For 7 crystals of three elements, the table gives the effective electron mass and minimum direct gap as calculated with SCAN. The calculations were run in VASP. The relaxation of the structures was done separately, with r2SCAN+D3(BJ), before these calculations.

```
crystal   structure  electron mass (mₑ)  minimum direct gap (eV)
MgSn5O6          Cm               0.330                      1.5
H3C3S        P2_1/c               2.886                      1.7
MgSn5O6        P4mm               0.374                      1.6
Sn3Se4S2       P3m1               0.366                      1.2
MgGeO3         Pnma               0.404                      3.9
HfPt2S6       P-31m               1.096                      1.5
HgPbTe2         R3m               0.276                      0.8
```

The minimum direct gap ranges from 0.8 eV for HgPbTe2 to 3.9 eV for MgGeO3. Crystals with a larger minimum direct gap mostly have a larger effective electron mass as well.

This does not hold for MgSn5O6 (P4mm) and HfPt2S6. Although MgSn5O6 (P4mm) has a larger minimum direct gap, 1.6 eV against 1.5 eV, its effective electron mass of 0.374 mₑ is smaller than the 1.096 mₑ of HfPt2S6. Taking the 3 crystals that contain oxygen on their own, their minimum direct gap averages 2.3 eV, against 1.3 eV for the rest.